## Calculated maximum atomic spin moment and density of states near the Fermi level for films that contain cobalt

This table holds maximum atomic spin moment and density of states near the Fermi level of 9 films that contain cobalt, each computed with r2SCAN+rVV10 using the unnamed code. These calculations use structures previously relaxed with PBEsol.

\begin{tabular}{lrrrr}
\hline
crystal & crystal structure & film & max. spin moment of an atom (μB) & DOS within 0.2 eV of the Fermi level (states/eV per atom) \\
\hline
CoCu5Pt(010) & Cm & 5.2 Å & 1.99 & 0.399 \\
MnCo2Si(110) & Heusler & 7.9 Å & 3.59 & 0.468 \\
CaCo2P2(100) & I4/mmm & 7.6 Å & 0.00 & 0.480 \\
Co2Cu(001) & P2/m & 18.2 Å & 1.97 & 0.655 \\
Co3B(001) & Pnma & 10.9 Å & 1.82 & 0.729 \\
Co2Ni2Cu(10-11) & R-3m & 4.2 Å & 2.04 & 0.792 \\
Co4Pd3(100) & – & 10 Å, Pd at the surface & 2.15 & 0.819 \\
CoRu(110) & P4/mmm & 10.8 Å & 1.86 & 1.164 \\
CoNiRu(001) & P2\_1/m & 12.3 Å & 2.00 & 1.233 \\
\hline
\end{tabular}

This table shows no consistent relation between the maximum atomic spin moment and the density of states near the Fermi level. With almost equal maximum atomic spin moment, 1.99 μB for CoCu5Pt(010) and 2.00 μB for CoNiRu(001), the two still differ clearly in density of states near the Fermi level, at 0.399 states/eV per atom and 1.233 states/eV per atom.